We calculated surface energy and mean nearest-neighbour distance for 9 films with (100) faces. The runs used rigid-ion Morse in LAMMPS. Results are in the table.

\begin{tabular}{lrrrr}
\hline
crystal & crystal structure & film & surface energy (J/m²) & mean nearest-neighbour distance (Å) \\
\hline
BaSrZr2O6(100) & I-42m & 5.8 Å & 1.780 & 2.15 \\
Ca2SnO4(100) & Pbam & 11.5 Å & 1.688 & 2.12 \\
ZrO2(100) & P4\_2/mnm & 12.3 Å & 2.518 & 2.07 \\
Mg5ZnO6(100) & C2/m & 9.0 Å & 2.002 & 2.06 \\
SrCaTi2O6(100) & I-42m & 10.9 Å & 1.580 & 2.00 \\
CaTiO3(100) & Pnma & 5.4 Å & 1.531 & 1.95 \\
ZrTiO4(100) & C2/m & 15.6 Å & 1.279 & 1.94 \\
GeSnO4(100) & I-4m2 & 3.9 Å & 1.670 & 1.83 \\
TiGeO4(100) & Imm2 & 7.4 Å & 0.768 & 1.74 \\
\hline
\end{tabular}

Crystals with a higher surface energy mostly have a larger mean nearest-neighbour distance as well. An exception: ZrO2(100) has a higher surface energy than BaSrZr2O6(100) (2.518 J/m², 1.780 J/m²), but a smaller mean nearest-neighbour distance (2.07 Å, 2.15 Å). Compare also Mg5ZnO6(100) with Ca2SnO4(100). The surface energy is higher for Mg5ZnO6(100) (2.002 J/m²) than for Ca2SnO4(100) (1.688 J/m²). The mean nearest-neighbour distance does not follow. It is smaller for Mg5ZnO6(100) (2.06 Å) than for Ca2SnO4(100) (2.12 Å). For crystals that contain titanium (4 of them), the average surface energy is 1.289 J/m². For the others it is 1.932 J/m².